## Results for crystals that contain tellurium: maximum atomic spin moments

Below are 15 crystals that contain tellurium with their maximum atomic spin moments, as calculated in VASP 6.6.1 with PBEsol. The crystal structures had been relaxed with PBE before these calculations. The mean atomic mass in the table comes straight from the formula, not from the calculations.

| crystal | structure | max. spin moment of an atom (μB) | mean atomic mass (u) |
|---|---|---|---|
| Mn2TeSe | P-6m2 | 3.97 | 79.11 |
| MnTe2 | Pa-3 | 3.43 | 103.38 |
| FeAuTeO | Cmme | 3.35 | 99.10 |
| BaFeSnTe4 | I-4 | 3.20 | 117.47 |
| Cr2Te3 | R-3 | 3.15 | 97.36 |
| Cr5Te8 | P-3m1 | 3.12 | 98.52 |
| NaCrTeS4 | P2/m | 2.85 | 47.26 |
| Cr3TeO8 | Pm | 2.27 | 34.30 |
| BaCoSnTe4 | I-4 | 2.03 | 117.91 |
| SrCoTeO2 | P4/mmm | 1.96 | 61.23 |
| Fe5CoTe6 | P-3m1 | 1.90 | 91.98 |
| MoTe2 | Pa-3 | 1.79 | 117.05 |
| Zr6MnTe2 | P-62m | 1.36 | 95.28 |
| TaVTe5Se3 | P1 | 0.56 | 110.68 |
| TaVTeSe7 | P1 | 0.37 | 91.23 |

There is no clear pattern linking the maximum atomic spin moment to the mean atomic mass in this table. The maximum atomic spin moment ranges from 0.37 μB for TaVTeSe7 up to 3.97 μB for Mn2TeSe. For Fe5CoTe6 and TaVTeSe7 the mean atomic mass is nearly the same (91.98 u vs. 91.23 u), but the maximum atomic spin moment differs noticeably (1.90 μB vs. 0.37 μB).

Not every crystal in this list is necessarily one that can be made, since calculations of this kind don't show that, and some exist only on paper.